### Films with (110) faces compared by minimum direct gap, surface energy and electron affinity

Here we collect calculated values of the minimum direct gap, surface energy and electron affinity for 9 films with (110) faces. Every value comes from PBE calculations run in Quantum ESPRESSO.

```
crystal         crystal structure    film  minimum direct gap (eV)  surface energy (J/m²)  electron affinity (eV)
Al3PN2(110)                Cmc2_1   5.0 Å                    2.044                  1.159                     3.9
LiCdAs(110)          half-Heusler  11.2 Å                    0.365                  0.473                     3.8
Ba3ZnP2S(110)              P4/mmm  16.5 Å                    0.435                  0.316                     2.9
Na2Se(110)           antifluorite  19.4 Å                    2.000                  0.333                     2.7
BaSrCl2F2(110)               Imma   4.3 Å                    5.570                  0.234                     2.0
LaH3(110)                   Fm-3m   9.8 Å                    0.735                  0.756                     1.7
CaO(110)                rock salt   6.8 Å                    2.225                  1.398                     1.5
Ca4ZnO5(110)                 I4/m  10.6 Å                    2.234                  1.063                     1.4
BaCl2(110)               fluorite  15.5 Å                    4.777                  0.246                     1.4
```

In this table there is no clear relation between the minimum direct gap and the surface energy. For the surface energy, the extremes are CaO(110) (1.398 J/m²) and BaSrCl2F2(110) (0.234 J/m²), the former being the highest and the latter the lowest. Of the crystals in the table, 3 contain barium. Their surface energy averages 0.265 J/m², against 0.864 J/m² for the others.